# Volume per atom, Debye temperature, elastic constant C13 and Poisson's ratio of crystals that contain selenium

This entry covers 10 crystals that contain selenium. Their volume per atom, Debye temperature, elastic constant C13 and Poisson's ratio were calculated with PET-OMat-S, using UPET.

| crystal | structure | volume per atom (Å³) | elastic Debye temperature (K) | C13 (GPa) | Poisson's ratio |
|---|---|---|---|---|---|
| MgCd3SeS3 | P3m1 | 26.334 | 225 | 35.8 | 0.351 |
| Mg3HgSeS3 | P3m1 | 24.968 | 245 | 35.5 | 0.348 |
| MnSe | wurtzite | 26.148 | 223 | 37.4 | 0.341 |
| MgHgSe2 | P-4m2 | 28.834 | 181 | 36.7 | 0.341 |
| MgZn4Se5 | R3m | 24.276 | 262 | 30.4 | 0.301 |
| Sn5Te3Se2 | R-3m | 30.714 | 194 | 33.7 | 0.282 |
| SrSnSe2 | R-3m | 30.033 | 239 | 32.9 | 0.256 |
| RbBiSe2 | R-3m | 33.040 | 185 | 20.6 | 0.256 |
| GeSe | R3m | 23.912 | 232 | 25.1 | 0.247 |
| TaNbSe8 | P422 | 22.858 | 262 | 17.2 | 0.230 |

The Poisson's ratio is highest for MgCd3SeS3, with 0.351. It is lowest for TaNbSe8, with 0.230. Crystals with a higher Poisson's ratio mostly have a higher elastic constant C13 as well. The tendency has exceptions. MgCd3SeS3 and MnSe do not fit the tendency. The Poisson's ratio is 0.351 for MgCd3SeS3 and 0.341 for MnSe. The elastic constant C13 is 35.8 GPa for MgCd3SeS3 and 37.4 GPa for MnSe, so the elastic constant C13 of MgCd3SeS3 is lower. Averaged over the 4 crystals that contain magnesium, the Poisson's ratio is 0.335. Averaged over all others, it is 0.269.